## Results for crystals of space group F-43m, minimum optical phonon frequency and maximum zone-centre phonon frequency without LO shift

Below you'll find minimum optical phonon frequency and maximum zone-centre phonon frequency without LO shift of 8 crystals of space group F-43m, as calculated with MACE-MPA-0+D3(BJ) in MACE 0.3.16. Keep in mind that the mean atomic mass is simply worked out from the formula.

| crystal | min. optical phonon at Γ (cm⁻¹) | max. phonon at Γ, no LO shift (cm⁻¹) | mean atomic mass (u) |
|---|---|---|---|
| TiMnIrGe | 176.75 | 270 | 92 |
| HfMnIrGe | 147.11 | 198 | 125 |
| ZrMnIrGe | 135.36 | 215 | 103 |
| TiGeO4 | -86.54 | 945 | 31 |
| BaHfTiSnO6 | -130.33 | 787 | 58 |
| BaCaHfTiO6 | -163.17 | 827 | 50 |
| SrLaZnSbO6 | -226.83 | 780 | 51 |
| MgHfTiPbO6 | -269.62 | 874 | 55 |

By and large, the mean atomic mass is lower for crystals whose maximum zone-centre phonon frequency without LO shift is higher. Against the tendency, BaHfTiSnO6 and SrLaZnSbO6 stand the other way round in mean atomic mass: BaHfTiSnO6 has the higher maximum zone-centre phonon frequency without LO shift (787 cm⁻¹ vs. 780 cm⁻¹), but a mean atomic mass of 58 u, which is higher than 51 u. For HfMnIrGe the maximum zone-centre phonon frequency without LO shift is 198 cm⁻¹, the lowest in the set, whereas TiGeO4 reaches 945 cm⁻¹, the highest. In the series TiMnIrGe 270 cm⁻¹, ZrMnIrGe 215 cm⁻¹, HfMnIrGe 198 cm⁻¹, each step down the group decreases the maximum zone-centre phonon frequency without LO shift. In the table above, any negative phonon frequency should be read as an imaginary one. That tells you the structure is not stable as it stands. These results say nothing about whether all the crystals can be made, and some of them exist only on paper.